Using VASP 6.6.1 at the r2SCAN level, we obtained the maximum atomic spin moment and density of states near the Fermi level of 7 point defects in crystals that contain cobalt, as listed below.

\begin{tabular}{lrrrr}
\hline
crystal & crystal structure & defect & max. spin moment of an atom (μB) & DOS within 0.4 eV of the Fermi level (states/eV per atom) \\
\hline
NbCo4Mo & F-43m & 25\% Fe & 2.74 & 1.003 \\
MnGaCo2 & Heusler & Ni-doped, cell of 32 atoms & 3.12 & 0.716 \\
Co2B & I4/mcm & 12.5\% P & 1.43 & 0.714 \\
BaCo2Ge2 & I4/mmm & 25\% Zn & 1.30 & 0.585 \\
ZrCo2Si2 & I4/mmm & V-doped, cell of 25 atoms & 2.00 & 0.512 \\
Al5Co2 & P6\_3/mmc & Co-on-Al antisite (next to 8 Al and 4 Co), cell of 28 atoms & 1.66 & 0.392 \\
Al2CoRh & P4/mmm & Rh-on-Co antisite, cell of 32 atoms & 0.64 & 0.250 \\
\hline
\end{tabular}

- There is a clear tendency for the density of states near the Fermi level to be higher in crystals whose maximum atomic spin moment is larger.
- Exceptions do occur. V-doped ZrCo2Si2 has a larger maximum atomic spin moment than Co2B with 12.5% P (2.00 μB against 1.43 μB), yet its density of states near the Fermi level is lower (0.512 states/eV per atom against 0.714 states/eV per atom).
- In the Co-on-Al antisite in Al5Co2 and BaCo2Ge2 with 25% Zn we find one more exception: the Co-on-Al antisite in Al5Co2 has the larger maximum atomic spin moment (1.66 μB vs. 1.30 μB), while its density of states near the Fermi level is lower (0.392 states/eV per atom vs. 0.585 states/eV per atom).
- Of all entries, Ni-doped MnGaCo2 has the largest maximum atomic spin moment (3.12 μB) and the Rh-on-Co antisite in Al2CoRh the smallest (0.64 μB).